**Calculated density, formation energy and maximum atomic spin moment of crystals that contain zinc**

Calculations with optB88-vdW in SIESTA 5.4.2 were carried out for 9 crystals that contain zinc. The table gives the resulting density, formation energy and maximum atomic spin moment.

| crystal | density (g/cm³) | formation energy (eV/atom) | max. spin moment of an atom (μB) |
|---|---|---|---|
| Zn2CdCuO4 (Pm) | 6.00 | -1.358 | 0.6 |
| Rb2ZnNiCl6 (P-3m1) | 3.40 | -1.718 | 1.4 |
| MgV2ZnF10 (C2) | 3.60 | -3.128 | 1.8 |
| ZnFe (CsCl type) | 8.20 | 0.087 | 2.1 |
| ZnFeNi2 (Pmmm) | 8.60 | -0.169 | 2.7 |
| MnZn (CsCl type) | 7.62 | 0.047 | 2.8 |
| MgZnCo2F10 (C2) | 3.83 | -2.426 | 3.1 |
| MgZnFe2F10 (C2) | 3.69 | -2.681 | 4.1 |
| MnZnO2 (Pmc2_1) | 4.92 | -1.632 | 4.5 |

The maximum atomic spin moment ranges from 0.6 μB for Zn2CdCuO4 to 4.5 μB for MnZnO2. No clear relation between the formation energy and the maximum atomic spin moment is apparent in this table.